For 8 crystals of space group Pm that contain selenium, the table reports the band gaps. These are calculated values: GPAW was used with r2SCAN throughout. The calculations use structures that had first been relaxed with rev-vdW-DF2. The mean atomic mass needs no calculation. It is given by the formula of each crystal.

```
crystal      mean atomic mass (u)  band gap (eV)
Mn2TeSeS2                      63          0.000
MoSn3Te2Se6                    98          0.000
Pt4Te3Se4S                    126          0.000
Ge3SnTe2Se2                    94          0.402
Sn8Te2Se3S3                    96          0.554
Ge4Se3S                        70          0.965
W3MoTe2Se6                    115          0.966
WMoTe2Se2                     115          1.034
```

The band gap hardly separates Ge4Se3S (0.965 eV) from W3MoTe2Se6 (0.966 eV), whereas the mean atomic mass does: 70 u for Ge4Se3S and 115 u for W3MoTe2Se6. The mean atomic mass does not follow the band gap in any clear way here.